**Calculated volume per atom, Fermi velocity and formation energy for crystals that contain strontium**

The table lists 6 crystals that contain strontium. For each, it gives the volume per atom, Fermi velocity and formation energy. All values were calculated with PBE+D3(BJ) in GPAW.

```
crystal  structure  volume per atom (Å³)  mean Fermi velocity (×10⁵ m/s)  formation energy (eV/atom)
SrGeAs2       P3m1                31.182                             2.0                     −0.1063
SrMgSi       P-6m2                26.760                             2.8                     −0.2710
SrCdSi       P-6m2                26.245                             4.2                     −0.3324
SrSi2       P6/mmm                22.058                             6.3                     −0.3706
SrAlSi       P-6m2                24.130                             5.8                     −0.4084
Sr2N          R-3m                28.649                             4.4                     −0.6025
```

The volume per atom tends to go against the Fermi velocity. Crystals whose Fermi velocity is higher mostly have a volume per atom that is smaller. Sr2N and SrMgSi break this trend. Sr2N has the higher Fermi velocity of the two, 4.4 ×10⁵ m/s against 2.8 ×10⁵ m/s. Yet its volume per atom is larger: 28.649 Å³ against 26.760 Å³. SrSi2 has the highest Fermi velocity in the table, at 6.3 ×10⁵ m/s. SrGeAs2 has the lowest, at 2.0 ×10⁵ m/s.